### Single layers, calculated minimum direct gap, mean nearest-neighbour distance and electron affinity

Below are the minimum direct gap, mean nearest-neighbour distance and electron affinity of 14 single layers, as calculated using r2SCAN+rVV10 in VASP 6.6.1.

```
crystal,minimum direct gap (eV),mean nearest-neighbour distance (Å),electron affinity (eV)
B2O3,6.890,1.3663,1.179
TlF,4.037,2.4225,2.111
Hg2MoO4,2.811,1.9044,4.616
PdS2,1.877,2.1655,4.310
Bi2S3,1.754,2.7746,5.247
WMoSe4,1.594,2.5295,3.870
GeSnSeS,1.563,2.5121,3.771
PtSnSe4,1.488,2.5507,4.748
Sc2CCl2,1.465,2.4356,4.975
MoTe2,1.169,2.7228,3.910
Sc2Ge2S5,1.114,2.5893,5.037
Sb4Se3S3,1.045,2.7365,4.941
HfTeSe,0.988,2.7382,4.750
ZrI2,0.640,2.9380,3.802
```

There is a general tendency for the mean nearest-neighbour distance to be smaller where the minimum direct gap is larger. Compare Bi2S3 with Sc2CCl2: minimum direct gap 1.754 eV against 1.465 eV, mean nearest-neighbour distance 2.7746 Å against 2.4356 Å. Here the larger minimum direct gap comes with a larger mean nearest-neighbour distance, contrary to the tendency. The largest minimum direct gap belongs to B2O3 (6.890 eV) and the smallest to ZrI2 (0.640 eV).